Crystals of space group Cm: calculated volume per atom and density

For 8 crystals of space group Cm, the volume per atom and density were determined by calculation. The method was SevenNet-0 and the code was SevenNet 0.13.0. The column for mean atomic mass is taken from the formula and is not a result of the calculations.

| crystal | volume per atom (Å³) | density (g/cm³) | mean atomic mass (u) |
|---|---|---|---|
| Y3ScSi6N8O6 | 11.89 | 4.01 | 28.68 |
| LuGaO3 | 16.90 | 5.75 | 58.54 |
| Si5Ge2C5 | 14.48 | 3.30 | 28.81 |
| Si5Sn2C | 20.22 | 4.00 | 48.73 |
| AlGa5P6 | 20.88 | 3.72 | 46.79 |
| Cd3Hg3Se2S4 | 27.90 | 6.08 | 102.10 |
| Si13Ge3 | 20.95 | 2.89 | 36.44 |
| Al5InP3N3 | 15.81 | 3.37 | 32.06 |

In broad terms, the volume per atom tends to be larger where the mean atomic mass is higher. One exception is LuGaO3 relative to Si13Ge3. The mean atomic mass is 58.54 u for LuGaO3 and 36.44 u for Si13Ge3, but the volume per atom of LuGaO3, 16.90 Å³, is smaller than the 20.95 Å³ of Si13Ge3. Values of the volume per atom range from 11.89 Å³ for Y3ScSi6N8O6 to 27.90 Å³ for Cd3Hg3Se2S4.